The table covers 6 films with (11-20) faces. Its columns give the electron affinity, ionisation energy and minimum direct gap, as calculated with vdW-DF-C09 in SIESTA. The crystal structures had been relaxed with PBE before these calculations.

| crystal | crystal structure | film | electron affinity (eV) | ionisation energy (eV) | minimum direct gap (eV) |
|---|---|---|---|---|---|
| Al2AsP(11-20) | P3m1 | 7.9 Å | 3.8 | 5.6 | 1.822 |
| MgZnCdO3(11-20) | P3m1 | 6.7 Å | 4.1 | 5.5 | 1.482 |
| AlInSbAs(11-20) | P3m1 | 6.6 Å | 4.3 | 5.1 | 1.097 |
| TiSiC2(11-20) | P3m1 | 6.4 Å | 3.3 | 4.1 | 0.812 |
| GeSnTeSe(11-20) | R3m | 10.6 Å | 4.1 | 4.7 | 0.741 |
| Li4CuAgSb2(11-20) | R3m | 4.6 Å | 2.6 | 3.2 | 0.520 |

The table shows a tendency. The larger the minimum direct gap, the higher the ionisation energy, in most cases. TiSiC2(11-20) goes against this tendency when set beside GeSnTeSe(11-20). Its minimum direct gap is larger (0.812 eV against 0.741 eV). Its ionisation energy is lower (4.1 eV against 4.7 eV). Al2AsP(11-20) has the highest ionisation energy in the table (5.6 eV). The lowest belongs to Li4CuAgSb2(11-20) (3.2 eV).